Calculated gap between filled and empty levels and defect formation energy for point defects in crystals that contain magnesium

I ran 13 point defects in crystals that contain magnesium through VASP 6.6.1 at the r2SCAN level. The table gives their gap between filled and empty levels and defect formation energy.

```
crystal,crystal structure,defect,gap between filled and empty levels (eV),defect formation energy (eV)
Mg3ZnO4,Cmmm,"Zn-on-Mg antisite (site 2 of 2), cell of 32 atoms",3.934,2.96
MgAlInO4,Imma,"O interstitial, cell of 29 atoms",3.328,1.17
Mg5ZnO6,C2/m,"O vacancy (next to 4 Mg and 2 Zn), cell of 23 atoms",2.722,6.18
Mg3Zn5O8,Cm,"Mg-on-Zn antisite (site 1 of 4), cell of 32 atoms",2.265,-2.53
MgGa2O4,Imma,"O vacancy (next to 3 Ga and 1 Mg), cell of 27 atoms",1.856,5.46
MgZn2Te3,Cm,"Te vacancy (site 1 of 6), cell of 35 atoms",1.832,3.50
Mg4SiSnO8,F-43m,"O vacancy (next to 1 Si), cell of 27 atoms",1.827,6.69
MgZn2O3,P-3m1,"O vacancy (next to 6 Zn), cell of 23 atoms",1.670,4.82
MgCdSe2,R3m,"Se-on-Mg antisite, cell of 28 atoms",1.544,4.60
MgZn2Cd3O6,P3m1,"O vacancy (site 5 of 6), cell of 35 atoms",0.861,2.16
Mg2SnS3,Immm,"Sn vacancy, cell of 29 atoms",0.238,-0.33
MgCdS2,P3m1,"Mg vacancy, cell of 35 atoms",0.000,6.51
MgZn2CdO4,Pm,"Li interstitial, cell of 33 atoms",0.000,-0.30
```

The highest defect formation energy in the table belongs to the O vacancy in Mg4SiSnO8 (6.69 eV). The lowest belongs to the Mg-on-Zn antisite in Mg3Zn5O8 (-2.53 eV). Defect formation energy and gap between filled and empty levels don't seem related here. Neither one tells you much about the other.

The energies are for neutral defects, with atoms exchanged with the pure elements.